Listed below are 10 crystals that contain cadmium with their elastic constant C12, longitudinal speed of sound and mean nearest-neighbour distance, calculated in MACE at the MACE-MPA-0 level. These results do not establish that all listed crystals can be made, and some of them are known only on paper.

```
crystal         structure  C12 (GPa)  longitudinal speed of sound (km/s)  mean nearest-neighbour distance (Å)
CdSe             wurtzite         33                                 3.3                                2.696
Cd2Hg2SeS3            R3m         36                                 3.3                                2.596
GaCd2AgSe4          I-42m         38                                 3.4                                2.550
Nb2Cd3As4           P-43m         47                                 3.6                                2.603
CdS           zinc blende         47                                 3.9                                2.576
Cd2SeS               R-3m         44                                 4.0                                2.796
MgZnCd2Se2S2         P3m1         41                                 4.1                                2.492
Cd4SiGeO8             I-4         78                                 4.4                                1.865
Ga2CdO4               I-4         65                                 4.7                                1.919
CdAs2O6             P-31m        129                                 6.1                                1.921
```

In most cases, a higher longitudinal speed of sound goes with a higher elastic constant C12. Compared with Nb2Cd3As4, MgZnCd2Se2S2 has a higher longitudinal speed of sound (4.1 km/s against 3.6 km/s) but an elastic constant C12 that is lower (41 GPa against 47 GPa). This pair runs against the tendency.